The following table gathers the density, volume per atom and band gap of 11 crystals that contain strontium. All values come from calculations with PBEsol, carried out in CP2K.

| crystal | structure | density (g/cm³) | volume per atom (Å³) | band gap (eV) |
|---|---|---|---|---|
| SrMn7O12 | Im-3 | 5.5 | 10.12 | 0.00 |
| SrCaTiPtO6 | I-4 | 6.6 | 11.78 | 0.91 |
| Ba2SrTi3O9 | P-3m1 | 5.8 | 12.50 | 1.70 |
| Sr3Ti2SnO9 | P4/mmm | 5.5 | 12.59 | 1.80 |
| Sr2PtTeO6 | I4/m | 7.1 | 13.81 | 0.37 |
| BaSrO4 | Cmmm | 5.1 | 15.53 | 2.49 |
| SrO | NiAs type | 5.1 | 16.72 | 2.93 |
| SrPd2Si2 | I4/mmm | 6.5 | 18.27 | 0.00 |
| BaSr7Zn4S12 | Pm | 4.1 | 23.67 | 2.27 |
| Sr2AsI | R-3m | 4.4 | 35.55 | 1.63 |
| Rb5Sr2Bi3 | I4/mmm | 4.3 | 47.68 | 0.00 |

Of the crystals in the table, Rb5Sr2Bi3 has the largest volume per atom, 47.68 Å³, and SrMn7O12 the smallest, 10.12 Å³. In most cases, a crystal with a larger volume per atom has a lower density, though this should be read as a tendency rather than a strict rule. Looking closely, Sr2PtTeO6 and SrMn7O12 do not fit the pattern. The volume per atom is 13.81 Å³ for Sr2PtTeO6 and 10.12 Å³ for SrMn7O12, while the density is 7.1 g/cm³ for Sr2PtTeO6 and 5.5 g/cm³ for SrMn7O12, so the density of Sr2PtTeO6 is higher. The atoms of Sr2PtTeO6 are heavier on average than those of SrMn7O12, at 59.4 u against 33.2 u. Because density equals mean atomic mass divided by volume per atom, this is why Sr2PtTeO6 is denser even though each of its atoms occupies more room. Among the crystals, 7 contain oxygen. Their volume per atom averages 13.29 Å³, and that of the others averages 31.29 Å³.